**Computed effective electron mass and minimum optical phonon frequency of crystals that contain lithium**

The table lists effective electron mass and minimum optical phonon frequency for 7 crystals that contain lithium. We compute every value with PBE+D3(BJ), running VASP.

```
crystal          electron mass (mₑ)  min. optical phonon at Γ (cm⁻¹)
LiAsI4 (C2/m)                   0.4                               45
LiIO4 (I4_1/a)                  0.5                               61
LiBiI4 (C2/m)                   0.4                               39
LiInO2 (P4/nmm)                 0.4                               60
LiAlBr4 (P-4m2)                 0.2                               10
LiBiCl4 (C2/m)                  0.8                               65
LiBiBr4 (C2/m)                  0.6                               49
```

When the effective electron mass goes up, the minimum optical phonon frequency mostly goes up with it. Take LiBiBr4 and LiIO4. The effective electron mass of LiBiBr4 is larger, 0.6 mₑ against 0.5 mₑ, but its minimum optical phonon frequency, 49 cm⁻¹, is lower than that of LiIO4, 61 cm⁻¹.